For this sheet I ran PW91 calculations in GPAW on 14 crystals of space group Cm that contain arsenic. The table gives the resulting band gaps. All structures were first relaxed with PBEsol, and I used them as they were. The mean atomic mass is not a result of my calculations. It follows directly from the formula.

| crystal | mean atomic mass (u) | band gap (eV) |
|---|---|---|
| GaIn4Sb3As2 | 104.41 | 0.000 |
| NbAsP | 66.27 | 0.000 |
| GaIn4Sb3AsP | 100.02 | 0.000 |
| TaNbAsP | 94.94 | 0.000 |
| In6Sb2AsP3 | 91.69 | 0.000 |
| GaInAs2 | 83.60 | 0.000 |
| GaInAsP | 72.61 | 0.187 |
| AlGa2In2As5 | 77.07 | 0.218 |
| Al2In4As5P | 76.57 | 0.425 |
| InB5As6 | 51.53 | 0.650 |
| Al5SbAs3P | 51.24 | 0.994 |
| Al5Sb2As3 | 60.32 | 1.001 |
| Al5As3P2 | 42.16 | 1.434 |
| Al5InAs6 | 58.27 | 1.449 |

The 6 crystals that contain aluminium have a mean band gap of 0.920 eV. For the others the mean is 0.105 eV. In most cases, the crystal with the larger band gap has the lower mean atomic mass. I note an exception in AlGa2In2As5 and NbAsP: AlGa2In2As5 has the larger band gap (0.218 eV, against 0.000 eV for NbAsP), while its mean atomic mass of 77.07 u is higher than the 66.27 u of NbAsP. Likewise, Al5Sb2As3 has a larger band gap than InB5As6 (1.001 eV against 0.650 eV), but I find its mean atomic mass to be higher: 60.32 u against 51.53 u.